# Mean nearest-neighbour distance, elastic constant C12 and effective hole mass of crystals that contain indium

For this exercise we computed the mean nearest-neighbour distance, elastic constant C12 and effective hole mass of 19 crystals that contain indium with LDA, using CP2K 2026.2, and collected the results in the following table.

| crystal | structure | mean nearest-neighbour distance (Å) | C12 (GPa) | hole mass (mₑ) |
|---|---|---|---|---|
| AlInO3 | R3c | 1.9200 | 159.96 | 2.71 |
| AlInCdO4 | R3m | 1.9807 | 128.22 | 2.44 |
| ScGaIn2O6 | R3 | 2.0173 | 175.85 | 1.93 |
| ScInN2 | P-4m2 | 2.0938 | 84.25 | 1.06 |
| Al4GaInP6 | P3m1 | 2.3567 | 54.07 | 0.36 |
| Al2InP3 | I-4m2 | 2.3831 | 36.47 | 0.28 |
| AlInP2 | P3m1 | 2.3946 | 55.37 | 0.29 |
| AlInS3 | P6_3/mmc | 2.3972 | 87.37 | 0.73 |
| Al2InAsP2 | I-4m2 | 2.4037 | 33.25 | 0.24 |
| Al2GaIn3P6 | P3m1 | 2.4089 | 50.25 | 0.24 |
| AlInS3 | R32 | 2.4311 | 80.12 | 0.63 |
| Ga2InAs2P | I-4m2 | 2.4347 | 28.58 | 0.06 |
| Al2InAs2P | I-4m2 | 2.4380 | 32.34 | 0.20 |
| Al2InSbP2 | I-4m2 | 2.4520 | 29.36 | 0.21 |
| Al2InAs3 | P3m1 | 2.4609 | 43.82 | 0.16 |
| AlIn2AsP2 | I-4m2 | 2.4666 | 33.84 | 0.15 |
| Al2InSb3 | P3m1 | 2.6620 | 33.73 | 0.13 |
| In2PBr | R3m | 2.6743 | 24.15 | 0.58 |
| InAlSb2 | P3m1 | 2.6829 | 35.29 | 0.10 |

As a rule, though not without exceptions, the crystals whose mean nearest-neighbour distance is larger are those whose elastic constant C12 is lower. Contrary to this tendency, InAlSb2 has a larger mean nearest-neighbour distance than Ga2InAs2P (2.6829 Å against 2.4347 Å), while its elastic constant C12 is higher (35.29 GPa against 28.58 GPa). The 3 crystals that contain oxygen have a mean elastic constant C12 of 154.68 GPa, while the others average 46.39 GPa. The elastic constant C12 is highest for ScGaIn2O6, at 175.85 GPa, and lowest for In2PBr, at 24.15 GPa.